## Calculated shear modulus, density and Debye temperature of crystals that contain oxygen

For 12 crystals that contain oxygen, the table gives the shear modulus, density and Debye temperature as we calculate them with MACE-MPA-0, using MACE. The formula alone gives the mean atomic mass, so this column is not a calculated result.

```
crystal	structure	shear modulus (GPa)	density (g/cm³)	mean atomic mass (u)	elastic Debye temperature (K)
NaCu3SO	R3m	5	3.853	43.6	143.8
YCdBrO2	P2_1/m	16	4.767	62.6	220.1
InPbO2	P4/mmm	30	8.647	88.5	240.3
Sc2TeSeO	P1	23	5.151	62.5	256.2
NbOsO4	Cmmm	41	8.254	57.9	331.1
Li4GeSn3N4O4	P1	41	4.606	36.0	417.1
YWO4	Cmmm	69	6.832	56.1	443.1
BaSrHfSnO6	P4mm	90	7.143	61.8	481.1
HfGeSn2O8	Cmm2	97	7.216	51.4	533.4
Y2Si2O7	P2_1/c	60	3.922	31.5	549.0
Na2TaNbO6	P4/mmm	100	5.414	41.6	608.2
TiSiGe2O8	Cmmm	138	5.109	29.1	812.7
```

TiSiGe2O8 has the highest shear modulus in the table, 138 GPa, and NaCu3SO has the lowest shear modulus, 5 GPa. We see shear modulus and Debye temperature move together in most rows: a crystal with a higher shear modulus usually has a higher Debye temperature. BaSrHfSnO6 and Y2Si2O7 go against this tendency. The shear modulus of BaSrHfSnO6 is higher (90 GPa against 60 GPa), yet its Debye temperature is lower (481.1 K against 549.0 K). The mean shear modulus comes to 92 GPa for the 3 crystals that contain germanium and to 48 GPa for the others.